Point defects in crystals that contain beryllium: maximum gap near the Fermi level, change in volume per atom and distance to the site's neighbours

Calculations with r2SCAN, carried out in the unnamed code, yielded the maximum gap near the Fermi level, change in volume per atom and distance to the site's neighbours of the 18 point defects in crystals that contain beryllium shown in the table.

| crystal | crystal structure | defect | max. gap near the Fermi level (eV) | change in volume (%) | mean distance to neighbours (Å) |
|---|---|---|---|---|---|
| Zn3Be2Te3Se2 | R3m | P-doped, cell of 30 atoms | 1.35 | −3.2 | 2.283 |
| BeAg2SiS4 | I-4 | B-doped, cell of 40 atoms | 2.74 | −2.2 | 1.945 |
| Zn4BeTe2Se3 | Imm2 | Li-doped, cell of 30 atoms | 1.69 | −0.3 | 2.587 |
| BeSnAs2 | I-42d | 10% In | 1.00 | −0.2 | 2.621 |
| BeCdGe2As4 | I-4 | Ga-doped, cell of 40 atoms | 0.72 | −0.1 | 2.469 |
| BeCd3S4 | P-43m | P-doped, cell of 32 atoms | 1.79 | 0.1 | 2.166 |
| BeCdSn2P4 | I-4 | Sb-doped, cell of 32 atoms | 0.96 | 0.8 | 2.561 |
| KBe2BO3F2 | R32 | N-doped, cell of 36 atoms | 3.95 | 0.8 | 1.436 |
| BeS | zinc blende | 3.7% Br | 3.58 | 0.8 | 2.360 |
| MgBe3O4 | I-42m | Ga-doped, cell of 64 atoms | 5.17 | 0.8 | 1.981 |
| BeSiN2 | Pna2_1 | Ga-doped, cell of 64 atoms | 5.72 | 0.8 | 1.894 |
| ZnBeTe2 | I-42d | Ga-doped, cell of 32 atoms | 1.18 | 1.1 | 2.765 |
| BeCd3Se2S2 | Cmm2 | Cu-doped, cell of 32 atoms | 1.46 | 1.1 | 2.363 |
| BeCd5Se3S3 | P3m1 | Cl-doped, cell of 48 atoms | 0.94 | 1.2 | 2.751 |
| Be3P2 | Ia-3 | Al-doped, cell of 40 atoms | 1.13 | 1.8 | 2.326 |
| BeSe | zinc blende | 6.25% I | 2.76 | 2.1 | 2.578 |
| BeO | wurtzite | 2.78% P | 5.01 | 3.2 | 1.971 |
| BeCdHgSe3 | P3m1 | Al-doped, cell of 24 atoms | 0.37 | 3.7 | 2.504 |

With 5.72 eV, the maximum gap near the Fermi level of Ga-doped BeSiN2 is the largest in the table. That of Al-doped BeCdHgSe3, 0.37 eV, is the smallest. Crystals with a larger maximum gap near the Fermi level tend to have a smaller distance to the site's neighbours. The tendency is not followed by Ga-doped ZnBeTe2 and Al-doped BeCdHgSe3. Although the maximum gap near the Fermi level of Ga-doped ZnBeTe2 is larger (1.18 eV against 0.37 eV), its distance to the site's neighbours is larger than that of Al-doped BeCdHgSe3 (2.765 Å against 2.504 Å). A further exception is formed by BeSe with 6.25% I and Al-doped Be3P2: BeSe with 6.25% I has the larger maximum gap near the Fermi level of the two (2.76 eV against 1.13 eV), yet its distance to the site's neighbours is larger than that of Al-doped Be3P2 (2.578 Å against 2.326 Å). The mean maximum gap near the Fermi level is 4.71 eV among the 3 crystals that contain oxygen and 1.83 eV among the others.